## Table of Young's modulus, elastic constant C11 and isotopically pure lattice thermal conductivity at 300 K for crystals that contain silicon

Calculations with PET-OMat-S, performed in UPET, provide the Young's modulus, elastic constant C11 and isotopically pure lattice thermal conductivity at 300 K of 11 crystals that contain silicon, which are shown in the table.

| crystal | Young's modulus (GPa) | C11 (GPa) | lattice thermal conductivity at 300 K, single isotopes (W/(m K)) |
|---|---|---|---|
| SiC3 (P-4m2) | 557 | 606 | 197 |
| SiC (wurtzite) | 431 | 490 | 449 |
| MgSiO3 (R3c) | 336 | 443 | 15 |
| Si3N4 (P6_3/m) | 302 | 400 | 160 |
| Si3N4 (I-43d) | 401 | 392 | 184 |
| TiPtSi (half-Heusler) | 186 | 231 | 28 |
| Si7Ge (P-4m2) | 143 | 172 | 67 |
| Si7Sn (P-4m2) | 122 | 149 | 40 |
| SiGe (P-6m2) | 125 | 146 | 39 |
| SiO2 (P3_221) | 96 | 90 | 6 |
| SiO2 (P3_121) | 94 | 89 | 6 |

The 3 crystals that contain oxygen have a mean isotopically pure lattice thermal conductivity at 300 K of 9 W/(m K), compared with 146 W/(m K) for the others. Crystals with a higher Young's modulus tend to have a higher isotopically pure lattice thermal conductivity at 300 K as well, although the relation is not strict. Not every pair follows this rule. With 336 GPa against 143 GPa, MgSiO3 has a higher Young's modulus than Si7Ge, but its isotopically pure lattice thermal conductivity at 300 K is lower: 15 W/(m K) compared with 67 W/(m K).